Below are 9 crystals of space group R32 that contain oxygen. The columns give their minimum direct gaps. These values come from HSE06@PBE calculations in GPAW 26.7.0. Before these calculations, the structures had been relaxed with PBE. Mean atomic mass is taken from the formula. It is not part of the computed results.

| crystal | mean atomic mass (u) | minimum direct gap (eV) |
|---|---|---|
| CO2 | 14.67 | 8.45 |
| SiO2 | 20.03 | 7.38 |
| AlGaO3 | 28.94 | 5.58 |
| GeO2 | 34.88 | 5.01 |
| LaIn3B4O12 | 35.93 | 5.19 |
| BaZrAl2O6 | 37.85 | 5.01 |
| SnO2 | 50.24 | 3.71 |
| LuAl2BiO6 | 53.39 | 3.77 |
| PbGeO3 | 65.57 | 2.03 |

The mean atomic mass mostly falls as the minimum direct gap grows. A few crystals may break this pattern. An exception: LaIn3B4O12 has a minimum direct gap of 5.19 eV, above the 5.01 eV of GeO2. Its mean atomic mass, 35.93 u, is higher than the 34.88 u of GeO2. The series CO2 8.45 eV, SiO2 7.38 eV, GeO2 5.01 eV, SnO2 3.71 eV replaces one element by the next in its group. Each step lowers the minimum direct gap. Some of these crystals exist only on paper. Whether all of them can be made is not shown by such calculations.